Volume per atom and effective hole mass of crystals of space group R3: calculated values

The following table covers 8 crystals of space group R3. The volume per atom and effective hole mass given there were calculated in the unnamed code with r2SCAN+rVV10.

| crystal | volume per atom (Å³) | hole mass (mₑ) |
|---|---|---|
| AlGaIn2O6 | 10.50 | 1.7 |
| AlGaBi2O6 | 11.46 | 1.9 |
| ZnIn2SnO6 | 11.94 | 2.0 |
| Li2NbBiO6 | 11.62 | 2.1 |
| Zn2GeSnO6 | 10.51 | 2.2 |
| Cr2SiGeS6 | 19.19 | 2.5 |
| ZrTiZn2O6 | 10.85 | 2.7 |
| AlIn3O6 | 11.43 | 2.7 |

- The volume per atom is largest for Cr2SiGeS6 and smallest for AlGaIn2O6, at 19.19 Å³ and 10.50 Å³.
- I see no clear relation between the volume per atom and the effective hole mass in this table.
- AlGaBi2O6 and AlIn3O6 have nearly the same volume per atom (11.46 Å³ and 11.43 Å³) but clearly different values of effective hole mass (1.9 mₑ and 2.7 mₑ).